For 6 crystals of space group P6_3/mmc, the elastic constant C13 and mean nearest-neighbour distance given below were calculated with optB88-vdW, using SIESTA.

```
crystal  C13 (GPa)  mean nearest-neighbour distance (Å)
WTe2          24.0                               2.7695
MoTe2          6.8                               2.7666
RbZnCl3        9.3                               2.6929
WSe2          12.1                               2.5739
NaNbO2        55.3                               2.2072
BP            −1.6                               1.8789
```

For these crystals, the mean nearest-neighbour distance and the elastic constant C13 appear unrelated. The elastic constant C13 ranges from −1.6 GPa for BP to 55.3 GPa for NaNbO2.